With r2SCAN in the unnamed plane-wave code, the surface energy and mean nearest-neighbour distance were calculated for 9 films with (001) faces. The results are listed in the table.

| crystal | crystal structure | film | surface energy (J/m²) | mean nearest-neighbour distance (Å) |
|---|---|---|---|---|
| RbCl(001) | rock salt | 6.7 Å | 0.1 | 3.25 |
| Te(001) | Pm-3m | 9.6 Å | 0.2 | 3.02 |
| Ag(001) | fcc | 12.2 Å | 1.0 | 2.88 |
| Cu2AgSn(001) | Cmcm | 6.6 Å | 0.9 | 2.68 |
| Mg2ZnSi2(001) | P2/c | 10.0 Å | 0.8 | 2.57 |
| BaPt4Si4(001) | I4/m | 4.6 Å | 1.1 | 2.49 |
| RuSi(001) | P2_13 | 4.7 Å | 2.1 | 2.38 |
| SrHfO3(001) | Pnma | 8.6 Å | 1.5 | 2.11 |
| TiN(001) | rock salt | 18.9 Å | 1.5 | 2.08 |

- When the crystals are compared, a larger mean nearest-neighbour distance is usually matched by a lower surface energy.
- Ag(001) is an exception. Its mean nearest-neighbour distance is larger than that of Mg2ZnSi2(001) (2.88 Å against 2.57 Å). Yet its surface energy, 1.0 J/m², is higher than that of Mg2ZnSi2(001), 0.8 J/m².
- At the top of the range in mean nearest-neighbour distance stands RbCl(001), with 3.25 Å. At the bottom stands TiN(001), with 2.08 Å.